## Table of densities of states near the Fermi level for crystals of space group I4mm

Here 8 crystals of space group I4mm are listed with densities of states near the Fermi level. These values were calculated in CP2K 2026.2 with rev-vdW-DF2. The crystal structures had been relaxed beforehand with r2SCAN. The mean atomic mass is taken from the formula, not from the calculations.

| crystal | mean atomic mass (u) | DOS within 0.2 eV of the Fermi level (states/eV per atom) |
|---|---|---|
| ZrTi3NbN5 | 39.8 | 0.386 |
| Ti3NbMoN5 | 40.2 | 0.485 |
| HfTi3NbN5 | 48.5 | 0.373 |
| HfTiVN3 | 53.2 | 0.508 |
| HfTiNbC3 | 59.2 | 0.265 |
| BaAl2AuGe | 92.2 | 0.284 |
| BaAuSi2Ge | 92.6 | 0.235 |
| BaIn2AuGe | 127.3 | 0.345 |

The density of states near the Fermi level is highest for HfTiVN3 (0.508 states/eV per atom). It is lowest for BaAuSi2Ge (0.235 states/eV per atom). The table shows a tendency. As the mean atomic mass grows, the density of states near the Fermi level mostly falls. Compare HfTiVN3 with ZrTi3NbN5. The mean atomic mass of HfTiVN3 is higher: 53.2 u against 39.8 u. The density of states near the Fermi level of HfTiVN3 is higher: 0.508 states/eV per atom against 0.386 states/eV per atom. BaIn2AuGe and HfTiNbC3 likewise run against the tendency. The mean atomic mass of BaIn2AuGe, 127.3 u, is higher than that of HfTiNbC3, 59.2 u. The density of states near the Fermi level of BaIn2AuGe, 0.345 states/eV per atom, is still higher than that of HfTiNbC3, 0.265 states/eV per atom. The 4 crystals that contain nitrogen have a mean density of states near the Fermi level of 0.438 states/eV per atom. For the others the mean is 0.282 states/eV per atom.

Calculations of this kind do not show whether all of these crystals can be made. Some of them exist only on paper.